The table below lists the calculated surface energy and mean nearest-neighbour distance of 9 films with (010) faces that contain sulfur. All values were obtained with PET-MAD-S 1.6 in UPET 0.3.1.

<table>
<tr><th>crystal</th><th>crystal structure</th><th>film</th><th>surface energy (J/m²)</th><th>mean nearest-neighbour distance (Å)</th></tr>
<tr><td>SbAsTe2S(010)</td><td>C2/m</td><td>8.1 Å</td><td>0.1</td><td>2.487</td></tr>
<tr><td>Zn2CdHgS4(010)</td><td>Cm</td><td>7.9 Å</td><td>0.3</td><td>2.336</td></tr>
<tr><td>Cu2SiSeS2(010)</td><td>Imm2</td><td>16.5 Å</td><td>0.3</td><td>2.190</td></tr>
<tr><td>Na2Bi2TeS3(010)</td><td>Cm</td><td>8.3 Å</td><td>0.4</td><td>2.663</td></tr>
<tr><td>Ga2SeS2(010)</td><td>Cc</td><td>6.6 Å</td><td>0.4</td><td>2.275</td></tr>
<tr><td>Zn3Hg2SeS4(010)</td><td>Imm2</td><td>5.9 Å</td><td>0.4</td><td>2.365</td></tr>
<tr><td>Al3GaS6(010)</td><td>Cm</td><td>7.2 Å</td><td>0.6</td><td>2.229</td></tr>
<tr><td>PdSnS(010)</td><td>Pca2_1</td><td>6.1 Å</td><td>0.9</td><td>2.438</td></tr>
<tr><td>Zn3CdS4(010)</td><td>Amm2</td><td>4.7 Å</td><td>1.6</td><td>2.290</td></tr>
</table>

Sorting the crystals by surface energy brings no visible order to their mean nearest-neighbour distance. The highest surface energy in the table belongs to Zn3CdS4(010) (1.6 J/m²), and the lowest belongs to SbAsTe2S(010) (0.1 J/m²).